## Density of states near the Fermi level and Fermi velocity for a set of crystals that contain titanium

For 9 crystals that contain titanium, the density of states near the Fermi level and Fermi velocity were calculated with PBE using SIESTA 5.4.2. The results are given below. The calculations used structures previously relaxed with PBEsol. The mean atomic mass is not a calculated result but follows from the formula.

| crystal | mean atomic mass (u) | DOS within 0.2 eV of the Fermi level (states/eV per atom) | mean Fermi velocity (×10⁵ m/s) |
|---|---|---|---|
| TiAu2 (I4/mmm) | 147 | 0.6 | 2.3 |
| TiAl (C2/m) | 37 | 0.7 | 3.3 |
| TiCuRu2 (P4/mmm) | 78 | 1.1 | 3.3 |
| TiAlNiAg (P4mm) | 60 | 0.8 | 3.7 |
| TiAg (P4/nmm) | 78 | 0.6 | 4.2 |
| LiTiRh2 (Heusler) | 65 | 0.5 | 4.9 |
| LiTiPt2 (Heusler) | 111 | 0.6 | 5.0 |
| HfTiC2 (Cmmm) | 63 | 0.2 | 5.9 |
| ZrTiN2 (R-3m) | 42 | 0.4 | 7.0 |

Across the table, the Fermi velocity generally falls as the density of states near the Fermi level rises. The tendency does not hold for TiAlNiAg and TiAu2. Although TiAlNiAg has the higher density of states near the Fermi level, 0.8 states/eV per atom compared with 0.6 states/eV per atom, its Fermi velocity of 3.7 ×10⁵ m/s is higher than the 2.3 ×10⁵ m/s of TiAu2.